In this experiment the density and lattice parameter a of 11 crystals with the rutile structure were computed with revTPSS, and VASP was used for all runs. The table collects the results.

| crystal | density (g/cm³) | a (Å) |
|---|---|---|
| RuSe2 | 7.14 | 5.6017 |
| NbO2 | 5.67 | 5.0130 |
| WO2 | 10.63 | 5.0053 |
| ZrO2 | 5.25 | 4.8840 |
| HfO2 | 9.29 | 4.8365 |
| SnO2 | 6.68 | 4.8056 |
| TiO2 | 4.16 | 4.6300 |
| IrO2 | 11.47 | 4.5106 |
| RuO2 | 7.01 | 4.4910 |
| GeO2 | 6.17 | 4.4174 |
| SiO2 | 4.20 | 4.2029 |

The largest lattice parameter a in this set belongs to RuSe2 (5.6017 Å) and the smallest to SiO2 (4.2029 Å). The density and the lattice parameter a show no clear relation in this table. Moving one element down its group gives the series SiO2 4.2029 Å, GeO2 4.4174 Å, SnO2 4.8056 Å, and the lattice parameter a rises throughout.